Films that contain sulfur: band gap, electron affinity and ionisation energy

The table lists the band gap, electron affinity and ionisation energy of 17 films that contain sulfur, calculated with LDA in SIESTA 5.4.2. All structures were first relaxed with PBEsol.

```json
[
  {"crystal": "Na2SO4(010)", "crystal structure": "Fddd", "film": "7.3 Å", "band gap (eV)": 4.23, "electron affinity (eV)": 2.181, "ionisation energy (eV)": 6.41},
  {"crystal": "Zn4CdS5(11-20)", "crystal structure": "R3m", "film": "3.8 Å", "band gap (eV)": 3.03, "electron affinity (eV)": 3.409, "ionisation energy (eV)": 6.44},
  {"crystal": "Li2ScBiS4(010)", "crystal structure": "C2/m", "film": "3.8 Å", "band gap (eV)": 2.71, "electron affinity (eV)": 3.006, "ionisation energy (eV)": 5.72},
  {"crystal": "Zn2SeS(11-20)", "crystal structure": "R3m", "film": "7.8 Å", "band gap (eV)": 2.46, "electron affinity (eV)": 3.545, "ionisation energy (eV)": 6.00},
  {"crystal": "HfSO(001)", "crystal structure": "P2_13", "film": "8.4 Å", "band gap (eV)": 2.02, "electron affinity (eV)": 3.172, "ionisation energy (eV)": 5.19},
  {"crystal": "Hg4TeSeS2(010)", "crystal structure": "Cm", "film": "4.3 Å", "band gap (eV)": 1.63, "electron affinity (eV)": 3.836, "ionisation energy (eV)": 5.46},
  {"crystal": "AgBi2S3Cl(010)", "crystal structure": "P2_1/m", "film": "4.0 Å", "band gap (eV)": 1.45, "electron affinity (eV)": 4.066, "ionisation energy (eV)": 5.52},
  {"crystal": "Na3LiS4(11-20)", "crystal structure": "P-6m2", "film": "8.6 Å", "band gap (eV)": 1.19, "electron affinity (eV)": 2.982, "ionisation energy (eV)": 4.18},
  {"crystal": "Ga2SeS(100)", "crystal structure": "Pmn2_1", "film": "3.7 Å", "band gap (eV)": 1.13, "electron affinity (eV)": 4.747, "ionisation energy (eV)": 5.87},
  {"crystal": "CdPb2SeS2(10-10)", "crystal structure": "P-3m1", "film": "7.1 Å", "band gap (eV)": 1.03, "electron affinity (eV)": 4.203, "ionisation energy (eV)": 5.24},
  {"crystal": "Pb2SeS(110)", "crystal structure": "P4/mmm", "film": "12.0 Å", "band gap (eV)": 0.95, "electron affinity (eV)": 3.708, "ionisation energy (eV)": 4.66},
  {"crystal": "Mg2SeS(11-20)", "crystal structure": "R-3m", "film": "9.4 Å", "band gap (eV)": 0.91, "electron affinity (eV)": 3.900, "ionisation energy (eV)": 4.81},
  {"crystal": "LiNbS3(11-20)", "crystal structure": "R-3", "film": "6.1 Å", "band gap (eV)": 0.85, "electron affinity (eV)": 5.665, "ionisation energy (eV)": 6.52},
  {"crystal": "Ge3TeSeS(010)", "crystal structure": "Cm", "film": "4.0 Å", "band gap (eV)": 0.84, "electron affinity (eV)": 4.153, "ionisation energy (eV)": 4.99},
  {"crystal": "NaLiS2(010)", "crystal structure": "C2/m", "film": "6.9 Å", "band gap (eV)": 0.75, "electron affinity (eV)": 3.739, "ionisation energy (eV)": 4.49},
  {"crystal": "PtTeS(11-20)", "crystal structure": "P3m1", "film": "3.8 Å", "band gap (eV)": 0.72, "electron affinity (eV)": 4.100, "ionisation energy (eV)": 4.82},
  {"crystal": "InTlS2(11-20)", "crystal structure": "P6_3/mmc", "film": "9.6 Å", "band gap (eV)": 0.57, "electron affinity (eV)": 4.223, "ionisation energy (eV)": 4.79}
]
```

The largest band gap belongs to Na2SO4(010), at 4.23 eV. The smallest belongs to InTlS2(11-20), at 0.57 eV. Crystals with a larger band gap mostly have a smaller electron affinity.

This does not hold for Ga2SeS(100) and NaLiS2(010). The band gap of Ga2SeS(100), 1.13 eV, exceeds the 0.75 eV of NaLiS2(010), but the electron affinity of Ga2SeS(100) is larger: 4.747 eV against 3.739 eV. LiNbS3(11-20) and Ge3TeSeS(010): band gap 0.85 eV and 0.84 eV, electron affinity 5.665 eV and 4.153 eV. Almost equal in the one, clearly apart in the other.